# Calculated density, formation energy and mean nearest-neighbour distance of crystals of space group Cm

Below are 11 crystals of space group Cm. For each, density, formation energy and mean nearest-neighbour distance were calculated with PET-OMAD-S, using UPET 0.3.1.

| crystal | density (g/cm³) | formation energy (eV/atom) | mean nearest-neighbour distance (Å) |
|---|---|---|---|
| Al2InAsP2 | 3.718 | -0.4088 | 2.41 |
| In2CdSnAs3P | 5.433 | -0.1318 | 2.57 |
| ScAl2B5N8 | 3.496 | -0.9982 | 1.65 |
| Al3B3As2N4 | 3.161 | -0.4078 | 1.66 |
| Si3Ge2SnC2 | 4.893 | 0.1941 | 2.07 |
| CdHg2Te3 | 7.187 | -0.2133 | 2.81 |
| Zr3HfSi8 | 5.780 | -0.7390 | 2.56 |
| TaNbW2As8 | 9.968 | -0.3360 | 2.56 |
| In5Sb2AsP2 | 5.404 | -0.1267 | 2.61 |
| Mg2ZnCdSeS3 | 3.624 | -1.0208 | 2.41 |
| GaAl3As4 | 4.088 | -0.3982 | 2.46 |

The mean nearest-neighbour distance is largest for CdHg2Te3 (2.81 Å) and smallest for ScAl2B5N8 (1.65 Å). Sorted by density, the crystals show a mostly rising mean nearest-neighbour distance. A crystal with a higher density usually has a larger mean nearest-neighbour distance. Compare TaNbW2As8 and In5Sb2AsP2. For TaNbW2As8, the density is 9.968 g/cm³, for In5Sb2AsP2 it is 5.404 g/cm³. So the density of TaNbW2As8 is higher. But the mean nearest-neighbour distance of TaNbW2As8, 2.56 Å, is smaller than that of In5Sb2AsP2, 2.61 Å.